Here we list 12 crystals that contain niobium together with their Drude plasma energy, Debye temperature, elastic constant C11 and maximum zone-centre phonon frequency without LO shift. The values are results of r2SCAN calculations that we run in the unnamed code.

```
crystal	structure	Drude plasma energy (eV)	elastic Debye temperature (K)	C11 (GPa)	max. phonon at Γ, no LO shift (cm⁻¹)
NbAlCo2	P4/mmm	5.46	516	333.5	359.14
NbMo2	CdI2 type	7.96	418	368.4	236.31
NbMo3	P4/mmm	7.64	437	382.4	270.34
TiNbRhMo	F-43m	4.02	430	397.3	240.86
Nb2RuMo	P4/mmm	4.47	418	425.5	266.27
ZrNbMoC2	R3m	3.94	577	439.3	620.96
TaNbC	P-3m1	3.47	471	461.3	630.50
TaNbMoC2	R3m	5.74	537	496.9	626.24
NbIr3	Cu3Au type	5.52	459	560.4	169.03
Ti2NbCN2	I4/mmm	6.47	871	560.8	638.21
TiNb2C3	P-3m1	6.18	821	570.3	642.57
NbW2C3	P-6m2	3.99	622	620.3	714.03
```

Most crystals that have a higher maximum zone-centre phonon frequency without LO shift also show a higher Debye temperature. The tendency does not hold for Nb2RuMo and NbIr3. With 266.27 cm⁻¹ against 169.03 cm⁻¹, Nb2RuMo has the higher maximum zone-centre phonon frequency without LO shift, yet its Debye temperature (418 K) is lower than that of NbIr3 (459 K). TaNbC and ZrNbMoC2 likewise go against it. With 630.50 cm⁻¹, TaNbC has a higher maximum zone-centre phonon frequency without LO shift than ZrNbMoC2 with 620.96 cm⁻¹, yet the Debye temperature of TaNbC (471 K) is lower than that of ZrNbMoC2 (577 K). Of all crystals in the table, NbW2C3 has the highest maximum zone-centre phonon frequency without LO shift (714.03 cm⁻¹) and NbIr3 the lowest (169.03 cm⁻¹).